This table holds calculated values of the maximum gap near the Fermi level and maximum atomic spin moment for 12 antimony-doped crystals, obtained with HSE06@PBE in GPAW 26.7.0. The crystal structures come from an earlier relaxation with r2SCAN.

| crystal | crystal structure | defect | max. gap near the Fermi level (eV) | max. spin moment of an atom (μB) |
|---|---|---|---|---|
| SiC | Cm | Sb-doped, cell of 32 atoms | 1.28 | 0.1 |
| GeCS4 | I-4 | Sb-doped, cell of 30 atoms | 1.14 | 0.1 |
| Ba2ZnGe2O7 | P-42_1m | Sb-doped, cell of 24 atoms | 2.24 | 0.1 |
| Al2SiGeO7 | Cm | Sb-doped, cell of 44 atoms | 2.34 | 0.2 |
| Ba2YInTe5 | Cmc2_1 | Sb-doped, cell of 36 atoms | 0.65 | 0.2 |
| ZnGa2S4 | I-4 | Sb-doped, cell of 35 atoms | 1.39 | 0.2 |
| Mg2TeSe | Pmn2_1 | Sb-doped, cell of 32 atoms | 1.31 | 0.2 |
| Ga2HgSe4 | I-4 | Sb-doped, cell of 35 atoms | 0.80 | 0.2 |
| ZnCdTe2 | Cm | Sb-doped, cell of 32 atoms | 0.73 | 0.2 |
| Bi2S3 | – | Sb-doped, sheet, cell of 30 atoms | 1.09 | 0.2 |
| Cs2SiF6 | Fm-3m | Sb-doped, cell of 36 atoms | 4.51 | 0.3 |
| LiHS | Pmc2_1 | Sb-doped, cell of 24 atoms | 1.96 | 0.3 |

Sb-doped Cs2SiF6 has the largest maximum gap near the Fermi level in the table, 4.51 eV, and Sb-doped Ba2YInTe5 has the smallest, 0.65 eV. The table shows no clear relation between the maximum gap near the Fermi level and the maximum atomic spin moment. For the crystals that contain silicon, 3 in number, the mean maximum gap near the Fermi level is 2.71 eV, while the remaining crystals average 1.26 eV.